## Calculated defect formation energy and density of states near the Fermi level for zirconium vacancies

VASP was used with PBEsol for all entries. The table holds defect formation energy and density of states near the Fermi level. It covers 10 zirconium vacancies.

```
crystal   crystal structure                                        defect  defect formation energy (eV)  DOS within 0.4 eV of the Fermi level (states/eV per atom)
ZrH                P4_2/mmc                  Zr vacancy, cell of 31 atoms                         2.797                                                      0.555
Zr3O                 P6_322                  Zr vacancy, cell of 23 atoms                         2.773                                                      0.767
ZrRu2              P6_3/mmc                  Zr vacancy, cell of 35 atoms                         2.869                                                      1.046
ZrZn              CsCl type                  Zr vacancy, cell of 31 atoms                         2.366                                                      0.633
ZrTaCu                 I4mm                  Zr vacancy, cell of 26 atoms                         2.109                                                      0.900
ZrTiC2                 R-3m                  Zr vacancy, cell of 27 atoms                         9.008                                                      0.293
Zr3Hg                 Pm-3n                  Zr vacancy, cell of 31 atoms                         2.279                                                      0.959
Zr3Hf                 P-6m2  Zr vacancy (next to 12 Zr), cell of 35 atoms                         2.112                                                      1.048
Zr3CN2                P-3m1    Zr vacancy (next to 6 N), cell of 23 atoms                         4.223                                                      0.189
Zr2Ta5C7               C2/m                  Zr vacancy, cell of 27 atoms                         5.772                                                      0.248
```

The top value of the density of states near the Fermi level belongs to the Zr vacancy in Zr3Hf: 1.048 states/eV per atom. The bottom value belongs to the Zr vacancy in Zr3CN2: 0.189 states/eV per atom. A higher density of states near the Fermi level mostly goes with a lower defect formation energy. The link is not strict. Not every pair fits. The Zr vacancy in ZrRu2 has the higher density of states near the Fermi level, 1.046 states/eV per atom compared with 0.633 states/eV per atom for the Zr vacancy in ZrZn. Its defect formation energy, 2.869 eV, is higher than the 2.366 eV of the Zr vacancy in ZrZn. The Zr vacancy in ZrTiC2 and the Zr vacancy in Zr3CN2 break the tendency too. The Zr vacancy in ZrTiC2 has the higher density of states near the Fermi level, with 0.293 states/eV per atom against 0.189 states/eV per atom. Yet its defect formation energy is higher. It is 9.008 eV, against 4.223 eV for the Zr vacancy in Zr3CN2. Two conventions apply. The defects are neutral. Atoms are exchanged with the pure elements.